### Point defects in crystals that contain indium, maximum shift of a host atom, defect formation energy and maximum gap near the Fermi level

The table holds the maximum shift of a host atom, defect formation energy and maximum gap near the Fermi level of 7 point defects in crystals that contain indium. All values are my own calculations with r2SCAN, run in the unnamed plane-wave code.

| crystal | crystal structure | defect | max. shift of a host atom (Å) | defect formation energy (eV) | max. gap near the Fermi level (eV) |
|---|---|---|---|---|---|
| GaIn3N4 | P-43m | In interstitial, cell of 33 atoms | 2.176 | 6.04 | 0.48 |
| AlIn6As7 | Cm | As vacancy (site 5 of 7), cell of 27 atoms | 0.689 | 2.80 | 0.28 |
| ScInN2 | P4/mmm | O interstitial, cell of 33 atoms | 0.542 | 0.69 | 1.10 |
| AlIn5As6 | Cm | In vacancy (site 2 of 5), cell of 35 atoms | 0.378 | 3.96 | 0.49 |
| InBO3 | R-3c | In vacancy, cell of 39 atoms | 0.125 | 10.59 | 3.35 |
| Sc2AlIn2N5 | R3m | Al-on-Sc antisite (site 2 of 2), cell of 40 atoms | 0.080 | 2.16 | 1.99 |
| Sc3In2N5 | Immm | In-on-Sc antisite (site 2 of 2), cell of 30 atoms | 0.071 | 4.76 | 1.77 |

The defect formation energy ranges from 0.69 eV for the O interstitial in ScInN2 to 10.59 eV for the In vacancy in InBO3. There is no clear tendency linking the maximum gap near the Fermi level to the defect formation energy among these crystals. Averaged over the 3 crystals that contain scandium, the defect formation energy is 2.54 eV. For the rest it is 5.85 eV.